The table below lists the band gaps of 11 crystals of space group R3m, which I calculated with optB88-vdW in VASP. The crystal structures were relaxed beforehand with rVV10. Mean atomic masses are taken from the formulas, not from the calculations.

\begin{tabular}{lrr}
\hline
crystal & mean atomic mass (u) & band gap (eV) \\
\hline
HgSnTeSe & 131.5 & 0.00 \\
GeSnTeSe & 99.5 & 0.54 \\
SnPbTeC & 116.4 & 0.00 \\
GePbTeC & 104.9 & 0.00 \\
SnPbTeSe & 133.1 & 0.31 \\
GeSb2Te3Se & 111.1 & 0.20 \\
SiPbTeC & 93.7 & 0.16 \\
GeTe & 100.1 & 0.67 \\
CdSnTeSe & 109.4 & 0.00 \\
GeBiSbTe4 & 130.5 & 0.34 \\
SnBiSbTe4 & 137.1 & 0.28 \\
\hline
\end{tabular}

Within this table, the mean atomic mass does not follow the band gap in either direction. The 3 crystals that contain carbon have a mean band gap of 0.05 eV. For the others the mean is 0.29 eV.